Volume per atom and maximum zone-centre phonon frequency without LO shift of crystals that contain niobium from calculation

All values of volume per atom and maximum zone-centre phonon frequency without LO shift in the table refer to 8 crystals that contain niobium and were computed with SevenNet at the SevenNet-l3i5+D3(BJ) level.

| crystal | structure | volume per atom (Å³) | max. phonon at Γ, no LO shift (cm⁻¹) |
|---|---|---|---|
| LaScNb2O8 | I-4 | 12.6 | 767 |
| Na2TaNbO6 | P4mm | 12.6 | 875 |
| MgTaNbO6 | P-42_1m | 11.6 | 854 |
| Nb2Mo2O11 | R-3m | 16.0 | 984 |
| Na2NbSbO6 | R-3 | 11.9 | 858 |
| Na2TaNbO6 | R3 | 12.1 | 905 |
| ScNbCl8 | P2 | 26.6 | 406 |
| LaYNb2O8 | I-4 | 13.4 | 773 |

The volume per atom is largest for ScNbCl8 (26.6 Å³) and smallest for MgTaNbO6 (11.6 Å³). No systematic connection between the maximum zone-centre phonon frequency without LO shift and the volume per atom is apparent in these data.

Calculations of this kind do not show whether all of these crystals can be made, and some of them exist only on paper.